### Crystals of space group Pnma: calculated band gap, density and volume per atom

The table below lists the band gap, density and volume per atom of 11 crystals of space group Pnma. All values were calculated with vdW-DF-C09 in SIESTA.

<table>
<tr><th>crystal</th><th>band gap (eV)</th><th>density (g/cm³)</th><th>volume per atom (Å³)</th></tr>
<tr><td>PbF2</td><td>4.082</td><td>8.70</td><td>15.6</td></tr>
<tr><td>SrZrO3</td><td>3.671</td><td>5.46</td><td>13.8</td></tr>
<tr><td>PbCl2</td><td>3.670</td><td>6.08</td><td>25.3</td></tr>
<tr><td>SrH2</td><td>3.051</td><td>3.44</td><td>14.4</td></tr>
<tr><td>BaH2</td><td>2.709</td><td>4.32</td><td>17.9</td></tr>
<tr><td>BiSCl</td><td>1.606</td><td>6.15</td><td>24.9</td></tr>
<tr><td>MoO3</td><td>1.509</td><td>4.85</td><td>12.3</td></tr>
<tr><td>BiSeCl</td><td>1.502</td><td>6.65</td><td>26.9</td></tr>
<tr><td>PbH2</td><td>0.646</td><td>7.34</td><td>15.8</td></tr>
<tr><td>SrCaSn</td><td>0.246</td><td>4.04</td><td>33.7</td></tr>
<tr><td>NiGe</td><td>0.000</td><td>8.14</td><td>13.4</td></tr>
</table>

- For these crystals, the band gap and the volume per atom appear to vary independently of each other.
- The band gap hardly distinguishes SrZrO3 (3.671 eV) from PbCl2 (3.670 eV), but the volume per atom does: 13.8 Å³ against 25.3 Å³.
- Among the crystals in the table, PbF2 has the largest band gap (4.082 eV) and NiGe has the smallest band gap (0.000 eV).